Here we have 10 crystals that contain zinc. For each one, the minimum direct gap and effective hole mass were calculated with PBE+U in VASP 6.6.1.

```
crystal,structure,minimum direct gap (eV),hole mass (mₑ)
ZnTe,zinc blende,1.32,0.20
Zn2TeSe,P3m1,0.65,0.24
ZnGeN2,R-3m,1.09,0.68
MgZnO2,P-6m2,2.49,1.08
Zn2SeS,P3m1,1.72,0.36
Zn2TeS,R3m,0.46,0.24
Li6ZnS4,P6_3mc,3.22,0.73
Zn2SiSnO6,R3,2.61,2.16
ZnPbS2,P3m1,1.60,0.62
ZnPbSeS,P3m1,1.62,0.53
```

Now compare the minimum direct gap with the effective hole mass. Crystals whose minimum direct gap is larger mostly have a larger effective hole mass too. This is a tendency, not a strict rule. Compare Zn2SeS with ZnGeN2. The minimum direct gap is 1.72 eV for Zn2SeS and 1.09 eV for ZnGeN2. The effective hole mass is 0.36 mₑ for Zn2SeS and 0.68 mₑ for ZnGeN2. So here the trend breaks, since the effective hole mass of Zn2SeS is smaller. Li6ZnS4 has the largest minimum direct gap here, 3.22 eV. Zn2TeS has the smallest, 0.46 eV. Now split the table. 3 crystals contain tellurium. Their mean minimum direct gap is 0.81 eV. The others average 2.05 eV.